Crystals that contain aluminium: band gaps

Calculations with PBEsol in FLEUR gave the band gaps shown here. The set covers 13 crystals that contain aluminium. The crystal structures were relaxed beforehand with PBE. The column of mean atomic mass needs no calculation. The formula fixes it.

| crystal | mean atomic mass (u) | band gap (eV) |
|---|---|---|
| ScAl2GaN4 (Pm) | 28.1 | 3.016 |
| YAlO3 (P6_3/mmc) | 32.8 | 3.469 |
| Al2GaInN4 (I-4) | 36.8 | 1.900 |
| Y2AlGaO6 (R-3) | 37.1 | 4.626 |
| AlInO3 (I4/mcm) | 38.0 | 0.696 |
| Al4SbP3 (Pmm2) | 40.3 | 0.431 |
| LaAl2BiO6 (I-42m) | 49.8 | 2.464 |
| Al2GaAs2P (P3m1) | 50.8 | 1.185 |
| Al2CuAg (P-6m2) | 56.3 | 0.000 |
| TiTaAl2 (P3m1) | 70.7 | 0.000 |
| AlInSbAs (Pmm2) | 84.6 | 0.000 |
| AlIn2SbAs2 (I-4m2) | 88.0 | 0.000 |
| Hf4Al2CN (P-3m1) | 99.2 | 0.000 |

Mean atomic mass: 36.8 u for Al2GaInN4, 37.1 u for Y2AlGaO6. Band gap: 1.900 eV and 4.626 eV. Close in the first, clearly apart in the second. A higher mean atomic mass usually goes with a smaller band gap in this table. Compare Y2AlGaO6 and ScAl2GaN4. Y2AlGaO6 has the higher mean atomic mass, 37.1 u against 28.1 u. Its band gap, 4.626 eV, is still larger than the 3.016 eV of ScAl2GaN4. The 4 crystals that contain oxygen have a mean band gap of 2.814 eV. The rest average 0.726 eV.

Measured band gaps are usually larger than those calculated with PBEsol.